What follows is a table of 14 point defects in crystals that contain vanadium. For each, the density of states near the Fermi level and substitution energy come from calculations with HSE06, carried out in the unnamed code.

| crystal | crystal structure | defect | DOS within 0.4 eV of the Fermi level (states/eV per atom) | substitution energy (eV) |
|---|---|---|---|---|
| V3Co | Pm-3n | Pt-doped, cell of 32 atoms | 0.625 | -1.7 |
| VO2 | Pnma | Nb-doped, cell of 24 atoms | 0.002 | -1.2 |
| V | bcc | Bi-doped, cell of 32 atoms | 0.983 | -0.4 |
| V3Sn | Pm-3n | Ti-doped, cell of 32 atoms | 0.879 | 0.0 |
| VMo4Si2Ge | I4/mcm | Zn-doped, cell of 32 atoms | 0.431 | 0.1 |
| V3Pd | Pm-3n | Nb-doped, cell of 32 atoms | 0.873 | 0.2 |
| VRh | P4/mmm | Mo-doped, cell of 32 atoms | 0.705 | 0.3 |
| V3Ge | Pm-3n | Sb-doped, cell of 32 atoms | 0.812 | 0.3 |
| VIr3 | Cu3Au type | Ru-doped, cell of 32 atoms | 0.359 | 0.4 |
| V3Pt | Pm-3n | Mo-doped, cell of 32 atoms | 0.786 | 0.7 |
| VPt3 | Cu3Au type | Ag-doped, cell of 32 atoms | 0.458 | 1.1 |
| V5Mo | P-3m1 | Hf-doped, cell of 36 atoms | 0.902 | 1.2 |
| V5S4 | I4/m | Ni-doped, cell of 27 atoms | 0.349 | 1.4 |
| VB2 | P6/mmm | W-doped, cell of 24 atoms | 0.273 | 2.1 |

There is no evident pattern connecting the substitution energy with the density of states near the Fermi level among these crystals. The highest substitution energy belongs to W-doped VB2 (2.1 eV), while Pt-doped V3Co has the lowest (-1.7 eV).

These defects carry no charge, and their energies are calculated for atoms exchanged with the pure elements.